**Calculated elastic constant C11 and elastic constant C13 of crystals that contain palladium**

We calculate the elastic constant C11 and elastic constant C13 of 10 crystals that contain palladium with PET-OMat-S, using UPET 0.3.1, and collect the values in the table below.

```
crystal,C11 (GPa),C13 (GPa)
Mn2CdPdSb2 (R3m),79.35,57.97
Ni2AgAuPd2Sn2 (P3m1),96.66,64.79
LaCu4Pd (R3m),145.90,74.77
CuAuPd2Sn2 (P-3m1),138.46,77.74
ScTaPd2Ge2 (R3m),201.41,88.72
CrPd4 (I4/m),195.25,109.31
CoPd2RuSi8 (R-3m),199.47,117.81
GaAuPd2 (P4_2/mmc),140.35,119.43
FeCo2Pd2 (R3m),272.75,119.69
NiPd2Sn (P4/mmm),205.98,120.68
```

The elastic constant C13 is highest for NiPd2Sn, at 120.68 GPa, and lowest for Mn2CdPdSb2, at 57.97 GPa. Where the elastic constant C11 is higher, the elastic constant C13 is mostly higher too. ScTaPd2Ge2 and GaAuPd2 go against this tendency: ScTaPd2Ge2 has the higher elastic constant C11 (201.41 GPa against 140.35 GPa), yet its elastic constant C13 is lower (88.72 GPa against 119.43 GPa). With 138.46 GPa and 140.35 GPa, the elastic constant C11 of CuAuPd2Sn2 and GaAuPd2 is almost equal, while the elastic constant C13 is 77.74 GPa for CuAuPd2Sn2 and 119.43 GPa for GaAuPd2.